The table below lists the effective electron mass and minimum direct gap of 15 crystals of four elements, as calculated with r2SCAN+rVV10 in VASP. The crystal structures had been relaxed beforehand with r2SCAN. The column of mean atomic mass is obtained from the formula of each crystal rather than from the calculations.

| crystal | structure | electron mass (mₑ) | minimum direct gap (eV) | mean atomic mass (u) |
|---|---|---|---|---|
| YSc6InN8 | C2/m | 0.3 | 0.78 | 37 |
| Ca2SnPbO6 | Fm-3m | 0.2 | 0.83 | 50 |
| GaInCdTe4 | P222 | 0.1 | 0.97 | 115 |
| ZnCd5SeS5 | P2 | 0.1 | 1.48 | 72 |
| YScIn2N4 | I-4m2 | 0.2 | 1.69 | 52 |
| Sc3AlInN5 | Cm | 0.5 | 1.81 | 35 |
| Mg4PbTe4Se | R3m | 0.7 | 1.81 | 89 |
| BaSr2Ti3O9 | P4/mmm | 0.6 | 2.52 | 40 |
| HfSnPb2O6 | P4/mmm | 0.3 | 2.96 | 81 |
| ZrTiPb2O6 | R3m | 1.3 | 3.12 | 65 |
| Zr2HfGeO8 | Amm2 | 0.6 | 3.22 | 47 |
| ZrSiGe2O6 | Amm2 | 0.5 | 3.44 | 36 |
| Lu2AlGaO6 | Cm | 0.4 | 3.83 | 54 |
| SrCaZr2O6 | I-42m | 0.9 | 4.31 | 41 |
| KLaHf2O6 | Amm2 | 0.6 | 4.32 | 63 |

- Of the crystals in the table, 4 contain zirconium. Their mean effective electron mass is 0.8 mₑ, while that of the remaining crystals is 0.4 mₑ.
- Crystals with a larger minimum direct gap tend, on the whole, to have a larger effective electron mass as well.
- Lu2AlGaO6 departs from this tendency. Its minimum direct gap is larger than that of Mg4PbTe4Se (3.83 eV against 1.81 eV), yet its effective electron mass is smaller (0.4 mₑ against 0.7 mₑ).